### Calculated elastic constant C11, mean nearest-neighbour distance and elastic constant C13 of crystals of space group P-3m1

Using UPET at the PET-MAD-S 1.6 level, we obtain the elastic constant C11, mean nearest-neighbour distance and elastic constant C13 of 8 crystals of space group P-3m1, listed in the table.

| crystal | C11 (GPa) | mean nearest-neighbour distance (Å) | C13 (GPa) |
|---|---|---|---|
| HfRu2N3 | 509 | 2.157 | 140 |
| Ca2NF | 147 | 2.439 | 19 |
| AgAuPd2Sn2 | 126 | 2.767 | 68 |
| SrMg2P2 | 114 | 2.706 | 25 |
| Mg2PbSe3 | 100 | 2.815 | 37 |
| YGe2Pb2 | 82 | 2.851 | 19 |
| MgPb2Se3 | 81 | 2.934 | 40 |
| Ba2NbSbSe6 | 60 | 2.807 | 8 |

The table shows a tendency for the mean nearest-neighbour distance to decrease as the elastic constant C11 increases. YGe2Pb2 departs from this tendency. Its elastic constant C11 is higher than that of Ba2NbSbSe6 (82 GPa against 60 GPa), but its mean nearest-neighbour distance is larger (2.851 Å against 2.807 Å). HfRu2N3 has the highest elastic constant C11 in the table (509 GPa), and Ba2NbSbSe6 has the lowest elastic constant C11 (60 GPa).